Table below has 19 films with (11-20) faces. Columns: electron affinity and band gap. All values calculated with PBE+D3(BJ) in VASP. Before these runs, all structures were relaxed with PBE.

| crystal | crystal structure | film | electron affinity (eV) | band gap (eV) |
|---|---|---|---|---|
| AlBAs2(11-20) | R3m | 9.3 Å | 4.5 | 0.43 |
| InBP2(11-20) | P3m1 | 3.7 Å | 4.3 | 0.92 |
| Al5As2P3(11-20) | R3m | 7.9 Å | 4.3 | 1.28 |
| In2AsP(11-20) | P3m1 | 10.7 Å | 4.2 | 0.96 |
| ZnHgBiBr(11-20) | P3m1 | 9.4 Å | 4.2 | 0.48 |
| Cd2SeS(11-20) | P3m1 | 6.4 Å | 4.1 | 1.83 |
| AlGa2As3(11-20) | P3m1 | 8.1 Å | 4.0 | 1.11 |
| Ga2InBiAs2(11-20) | P3m1 | 8.6 Å | 4.0 | 0.53 |
| MgZn2O3(11-20) | P3m1 | 8.2 Å | 4.0 | 1.65 |
| Ga2SbAs(11-20) | R3m | 8.5 Å | 4.0 | 0.76 |
| MgZnO2(11-20) | R-3m | 7.6 Å | 3.9 | 0.83 |
| Al2AsP(11-20) | P3m1 | 7.9 Å | 3.8 | 1.83 |
| Al2O3(11-20) | R-3c | 4.8 Å | 3.8 | 2.92 |
| Al4AsP3(11-20) | R3m | 3.9 Å | 3.7 | 2.19 |
| CdZnS2(11-20) | R3m | 4.0 Å | 3.7 | 2.40 |
| RbLuSO(11-20) | R3m | 5.5 Å | 2.2 | 1.99 |
| CaHCl(11-20) | P6_3/mmc | 7.7 Å | 1.7 | 3.34 |
| RbLaO2(11-20) | R-3m | 7.5 Å | 1.1 | 2.07 |
| RbKH2(11-20) | R-3m | 8.3 Å | 1.0 | 2.38 |

Band gap and electron affinity tend to move in opposite directions here. There are exceptions. Al5As2P3(11-20) and Ga2InBiAs2(11-20) go against this. Band gap: 1.28 eV for Al5As2P3(11-20), 0.53 eV for Ga2InBiAs2(11-20). Electron affinity: 4.3 eV for Al5As2P3(11-20), 4.0 eV for Ga2InBiAs2(11-20). So Al5As2P3(11-20) has the larger band gap but the larger electron affinity. Largest value of band gap is for CaHCl(11-20) (3.34 eV). Smallest is for AlBAs2(11-20) (0.43 eV).